### Table of maximum atomic spin moment and change in volume per atom for point defects in crystals that contain magnesium

Here 10 point defects in crystals that contain magnesium are compared by their maximum atomic spin moment and change in volume per atom, each value calculated with PBEsol as implemented in VASP 6.6.1.

```
crystal    crystal structure                                                               defect  max. spin moment of an atom (μB)  change in volume (%)
Ba2MgB2O6               R-3m                                                             12.5% Si                              0.17                  1.35
Mg2SiGeN4                 Pc                                           Bi-doped, cell of 32 atoms                              0.19                  4.01
MgF2                P4_2/mnm  Sb-doped, −2.4% biaxial strain in the (001) plane, cell of 24 atoms                              0.35                  5.58
MgMoO4                  P2/c                                                              6.25% P                              0.38                  6.33
Mg4AsCl5               P-62m                                           Te-doped, cell of 30 atoms                              0.42                  3.52
Mg2GeSnN4                 Pc                                                               25% Cu                              0.47                 -1.36
MgSO4                   Pnma                                                              3.12% N                              0.50                  0.79
MgZn5O6                 C222                                           Cu-doped, cell of 24 atoms                              0.55                 -0.29
Mg3BN3              P6_3/mmc                                           Fe-doped, cell of 42 atoms                              3.26                 -0.58
MgZnO2                  P3m1                                           Mn-doped, cell of 36 atoms                              4.30                  0.50
```

- At the top of the range stands MgMoO4 with 6.25% P, with a change in volume per atom of 6.33 %. At the bottom stands Mg2GeSnN4 with 25% Cu, with -1.36 %.
- Next, set maximum atomic spin moment against change in volume per atom. On the whole, the crystals with a larger maximum atomic spin moment are those with a smaller change in volume per atom.
- MgMoO4 with 6.25% P runs against this trend. Its maximum atomic spin moment is larger than that of Ba2MgB2O6 with 12.5% Si (0.38 μB against 0.17 μB), yet its change in volume per atom is larger (6.33 % against 1.35 %).